Calculated band gaps for crystals that contain selenium

I ran HISS calculations in the unnamed code for 11 crystals that contain selenium, and the table gives their band gaps. The crystal structures used here had been relaxed beforehand with r2SCAN. I did not calculate the mean atomic mass. It comes directly from the chemical formula.

| crystal | structure | mean atomic mass (u) | band gap (eV) |
|---|---|---|---|
| LiGaSiSe4 | I-4 | 60.09 | 4.14 |
| ZnBeSe2 | P-4m2 | 58.08 | 3.90 |
| BeSe | zinc blende | 43.99 | 3.88 |
| LiGaSe2 | I-42d | 58.65 | 3.60 |
| BaNa2SiSe4 | I-42m | 65.91 | 3.53 |
| GaCuSiSe4 | I-4 | 68.18 | 3.11 |
| Zn3Te2Se | Imm2 | 88.39 | 2.46 |
| Cd3Te2Se | Imm2 | 111.90 | 1.71 |
| Cu2ZnSnSe4 | I-42m | 78.38 | 1.01 |
| NiWSe4 | P2/c | 93.07 | 0.00 |
| Nb2Se5 | C2/m | 82.95 | 0.00 |

The mean atomic mass and the band gap tend to move in opposite directions in this set. Against this trend, Cd3Te2Se has a band gap of 1.71 eV, which is larger than the 0.00 eV of Nb2Se5, although its mean atomic mass of 111.90 u is higher than the 82.95 u of Nb2Se5.

Whether each of these crystals can actually be made is not something these calculations show, and some exist only on paper.